# Comparison of lithium interstitials in crystals that contain germanium by defect formation energy and maximum shift of a host atom

Below are 11 lithium interstitials in crystals that contain germanium with their defect formation energy and maximum shift of a host atom, each calculated in MACE 0.3.16 using MACE-MPA-0.

```
crystal,crystal structure,defect,defect formation energy (eV),max. shift of a host atom (Å)
GeSnO4,P2_1/c,"Li interstitial, cell of 37 atoms",-1.6,0.150
Si2Ge,Cm,"Li interstitial, cell of 37 atoms",0.1,0.086
Si8Ge3Sn,P3m1,"Li interstitial, cell of 37 atoms",0.0,0.078
Si2GeO6,C2,"Li interstitial, cell of 37 atoms",-1.8,0.187
Ge,diamond,"Li interstitial, cell of 33 atoms",0.0,0.089
SiGeSn2O8,Cmm2,"Li interstitial, cell of 25 atoms",-1.0,0.142
GeSn4Te5,R-3m,"Li interstitial, cell of 31 atoms",-0.7,0.246
Zr2HfGeO8,Pm,"Li interstitial, cell of 25 atoms",-2.2,0.303
Si3Ge3N8,P-6,"Li interstitial, cell of 29 atoms",-0.9,0.146
Ge3Sn,P-4m2,"Li interstitial, cell of 33 atoms",-0.3,0.077
ZrHf2GeO8,P2/m,"Li interstitial, cell of 25 atoms",-1.2,0.333
```

Sorting by maximum shift of a host atom roughly reverses the order by defect formation energy: the larger the maximum shift of a host atom, the lower the defect formation energy, on the whole. Not every pair follows the rule. The maximum shift of a host atom of the Li interstitial in Si2Ge is larger than that of the Li interstitial in Ge3Sn, 0.086 Å against 0.077 Å, yet its defect formation energy, 0.1 eV, is higher than that of the Li interstitial in Ge3Sn, -0.3 eV. Splitting the table gives a mean defect formation energy of -1.6 eV for the 5 crystals that contain oxygen and -0.3 eV for the rest. Each defect is neutral. Atoms removed or added are exchanged with the pure elements.